Values of ionisation energy, electron affinity and band gap for a set of sheets that contain nitrogen

Each row of the table is one of 6 sheets that contain nitrogen. The ionisation energy, electron affinity and band gap are given for each. The calculations used LDA and were run in Quantum ESPRESSO. All structures had already been relaxed with PBE+D3(BJ). The calculations here used those structures.

| crystal | form | ionisation energy (eV) | electron affinity (eV) | band gap (eV) |
|---|---|---|---|---|
| HfIN | 3 layers | 5.196 | 4.338 | 0.9 |
| ZrBrN | 2 layers | 6.423 | 4.922 | 1.5 |
| ZrNCl | 2 layers | 6.836 | 5.045 | 1.8 |
| HfBrN | 3 layers | 6.341 | 4.500 | 1.8 |
| ZrHfN2Cl2 | single layer | 6.923 | 4.863 | 2.1 |
| HfNCl | 2 layers | 6.407 | 4.264 | 2.1 |

The electron affinity and the ionisation energy tend to rise together in this table. A crystal with a larger electron affinity will most often have a higher ionisation energy. A few may break the pattern. The trend does not hold for every pair. Compare HfIN with HfNCl. The electron affinity of HfIN is 4.338 eV, that of HfNCl is 4.264 eV. But the ionisation energy of HfIN is lower, at 5.196 eV against 6.407 eV.

In this set, ZrNCl has the largest electron affinity: 5.045 eV. HfNCl lies at the other end, with 4.264 eV. In this table, 3 crystals contain zirconium. Their mean electron affinity is 4.943 eV. The remaining crystals average 4.367 eV.